This page collects the calculated surface energy, ionisation energy, minimum direct gap and mean nearest-neighbour distance of 10 films that contain zirconium, obtained with PBEsol in GPAW 26.7.0.

```
crystal         crystal structure    film  surface energy (J/m²)  ionisation energy (eV)  minimum direct gap (eV)  mean nearest-neighbour distance (Å)
ZrSiC2(10-10)              P6_3mc   8.5 Å                    1.3                   3.176                     0.46                                 1.92
ZrHfC2(10-10)                R-3m   3.8 Å                    3.0                   3.627                     0.49                                 2.16
ZrHfO4(001)                  P2_1  10.5 Å                    2.6                   3.808                     2.34                                 2.02
Zr4As4C(100)               I4/mmm   9.3 Å                    0.7                   4.495                     0.28                                 2.45
ZrCdN2(10-10)                R-3m   3.8 Å                    1.5                   4.528                     0.34                                 2.14
ZrGeTe4(110)               Cmc2_1   7.7 Å                    0.6                   4.799                     0.60                                 2.71
ZrO2(001)                  rutile   8.1 Å                    2.0                   5.190                     3.06                                 2.00
Sr2ZrTiO6(100)               I4/m  11.2 Å                    1.1                   6.178                     3.01                                 2.04
ZrTiO4(001)                I4_1/a  10.4 Å                    1.1                   7.408                     3.16                                 1.89
ZrSiO4(001)                I4_1/a   7.8 Å                    1.1                   7.451                     4.24                                 1.74
```

In most cases, a crystal with a higher ionisation energy also has a larger minimum direct gap. Not all crystals follow this. Zr4As4C(100) has a higher ionisation energy than ZrSiC2(10-10) (4.495 eV against 3.176 eV) but a smaller minimum direct gap (0.28 eV against 0.46 eV). Of all entries, ZrSiO4(001) has the highest ionisation energy (7.451 eV) and ZrSiC2(10-10) the lowest ionisation energy (3.176 eV).